Calculated band gaps of crystals of space group R-3 that contain oxygen

We calculate the band gaps of 12 crystals of space group R-3 that contain oxygen with r2SCAN, using Quantum ESPRESSO, and collect the results in the table below. All calculations use geometries relaxed beforehand with PBE. The column with the mean atomic mass follows from the formula and does not depend on the calculations.

| crystal | band gap (eV) | mean atomic mass (u) |
|---|---|---|
| LaScB2O6 | 5.28 | 30 |
| La2ScAlO6 | 5.21 | 45 |
| KTaO3 | 4.55 | 54 |
| La4Zr3O12 | 4.52 | 54 |
| LaMg2TaO6 | 4.39 | 46 |
| LiNbO3 | 4.39 | 30 |
| Ba2LaTaO6 | 3.90 | 69 |
| La2MgTiO6 | 3.83 | 45 |
| WSO6 | 1.98 | 39 |
| NbCuO3 | 1.46 | 41 |
| Hf8O13 | 0.94 | 78 |
| Zr8O13 | 0.85 | 45 |

The band gap goes up and down with no clear dependence on the mean atomic mass. Of all entries, LaScB2O6 shows the largest band gap (5.28 eV) and Zr8O13 the smallest (0.85 eV).